Calculated bulk modulus and lattice parameter c for crystals of space group Cm that contain selenium

The values of bulk modulus and lattice parameter c shown here for 6 crystals of space group Cm that contain selenium were obtained from calculations with PBEsol, run in Quantum ESPRESSO 7.5.

\begin{tabular}{lrr}
\hline
crystal & bulk modulus (GPa) & c (Å) \\
\hline
Cd2TeSe & 46 & 7.69 \\
Zn3CdSe4 & 61 & 7.03 \\
In2Se2S & 25 & 5.67 \\
Al2Se2S & 32 & 5.48 \\
Ga2Se2S & 34 & 5.44 \\
CsRbTeSe4 & 17 & 5.30 \\
\hline
\end{tabular}

- Of all the entries, Zn3CdSe4 reaches the highest bulk modulus and CsRbTeSe4 the lowest, with 61 GPa and 17 GPa respectively.
- As a rule, though not without exceptions, the lattice parameter c is larger for crystals whose bulk modulus is higher.
- The comparison of Ga2Se2S with In2Se2S runs against the tendency: the bulk modulus of Ga2Se2S is higher (34 GPa against 25 GPa), whereas its lattice parameter c is smaller (5.44 Å against 5.67 Å).
- The series Al2Se2S 32 GPa, Ga2Se2S 34 GPa, In2Se2S 25 GPa differs in a single element, taken from successive rows of one group, and its bulk modulus goes up at some steps and down at others.